We calculated the ionisation energy and band gap of 8 films that contain zirconium with WC. The calculations were run in SIESTA 5.4.2. The results are in the table. Before these calculations, the structures had been relaxed with a different method, PBEsol.

| crystal | crystal structure | film | ionisation energy (eV) | band gap (eV) |
|---|---|---|---|---|
| Zr3S2O4(001) | – | 8 Å, S at the surface | 6.59 | 1.4 |
| ZrHgS3(11-20) | R-3c | 13.2 Å | 6.11 | 0.9 |
| Zr3Se2O4(001) | – | 8 Å, Se at the surface | 5.91 | 0.8 |
| ZrHfO4(110) | I4_1/a | 3.6 Å | 6.07 | 3.6 |
| ZrO2(001) | – | 8 Å, O at the surface | 7.02 | 3.8 |
| Zr2N2O(001) | Pnma | 16.8 Å | 4.77 | 0.8 |
| ZrPtGe(110) | half-Heusler | 10.8 Å | 3.69 | 0.2 |
| ZrTiO4(010) | P2_1/m | 5.4 Å | 7.17 | 3.4 |

Of all the crystals, ZrTiO4(010) has the highest ionisation energy (7.17 eV). ZrPtGe(110) has the lowest ionisation energy (3.69 eV). The ionisation energy and the band gap tend to rise together. A crystal with a higher ionisation energy usually has a larger band gap too. An exception is Zr3S2O4(001). Its ionisation energy is higher than that of ZrHfO4(110), at 6.59 eV against 6.07 eV. Its band gap is smaller, though, at 1.4 eV against 3.6 eV. Compare ZrHgS3(11-20) and ZrHfO4(110). Their ionisation energy is nearly equal, at 6.11 eV and 6.07 eV. Their band gap differs clearly, at 0.9 eV and 3.6 eV.